Calculated values (r2SCAN, VASP 6.6.1) of the maximum shift of a host atom, maximum gap near the Fermi level and outward shift of the neighbours are listed for 9 aluminium vacancies.

| crystal | crystal structure | defect | max. shift of a host atom (Å) | max. gap near the Fermi level (eV) | mean outward shift of neighbours (Å) |
|---|---|---|---|---|---|
| Al2Ga3Sb3As2 | R3m | Al vacancy (next to 3 As and 1 Sb), cell of 29 atoms | 0.6 | 0.270 | -0.162 |
| Al3In2Sb3As2 | Cm | Al vacancy (site 1 of 3), cell of 29 atoms | 0.3 | 0.762 | -0.212 |
| Al3AsP2 | P3m1 | Al vacancy (next to 3 As and 1 P), cell of 23 atoms | 0.1 | 1.155 | -0.056 |
| Al4Ga2As3P3 | Pm | Al vacancy (site 2 of 4), cell of 23 atoms | 0.2 | 1.344 | -0.043 |
| Al5GaAs6 | Pmm2 | Al vacancy (site 2 of 3), cell of 23 atoms | 0.7 | 1.563 | 0.260 |
| Al5InN6 | R3 | Al vacancy (site 2 of 3), cell of 23 atoms | 0.2 | 1.765 | 0.211 |
| HfTiAl4O10 | Amm2 | Al vacancy (site 1 of 2), cell of 47 atoms | 0.3 | 2.006 | 0.173 |
| LaYAl2O6 | Imm2 | Al vacancy, cell of 39 atoms | 0.2 | 4.310 | 0.124 |
| BaAlBO3F2 | P-62c | Al vacancy, cell of 47 atoms | 0.2 | 5.649 | 0.236 |

- In most cases, the crystal with the larger outward shift of the neighbours also has the larger maximum gap near the Fermi level.
- This does not hold for the Al vacancy in Al5GaAs6 and the Al vacancy in LaYAl2O6. The outward shift of the neighbours of the Al vacancy in Al5GaAs6, 0.260 Å, exceeds the 0.124 Å of the Al vacancy in LaYAl2O6, but the maximum gap near the Fermi level of the Al vacancy in Al5GaAs6 is smaller: 1.563 eV against 4.310 eV.
- Mean outward shift of the neighbours: -0.043 Å for the 5 crystals that contain arsenic, 0.186 Å for the rest.